The table below lists the basal-plane product of resistivity and mean free path and density of 11 crystals of space group R-3m, all calculated at the PBEsol level with VASP 6.6.1.

```
crystal	basal-plane product of resistivity and mean free path (×10⁻¹⁶ Ω m²)	density (g/cm³)
PtGeO2	10.70	10.21
AlCo	8.41	5.97
FeNi	5.75	8.83
Ga2SbP	8.47	6.16
AgW3	9.96	17.29
Ag2Bi	10.71	10.95
Ti2AlC	12.88	4.08
AlCu2Pt	6.97	10.93
FeNi2Rh	5.55	9.87
Ti3Ni	6.64	5.63
Cu2AgPt	7.50	12.99
```

- The basal-plane product of resistivity and mean free path is largest for Ti2AlC, with 12.88 ×10⁻¹⁶ Ω m², and smallest for FeNi2Rh, with 5.55 ×10⁻¹⁶ Ω m².
- One looks in vain here for a systematic link between the basal-plane product of resistivity and mean free path and the density.
- If one separates the 3 crystals that contain nickel from the others, the mean basal-plane product of resistivity and mean free path is 5.98 ×10⁻¹⁶ Ω m² in the first group and 9.45 ×10⁻¹⁶ Ω m² in the second.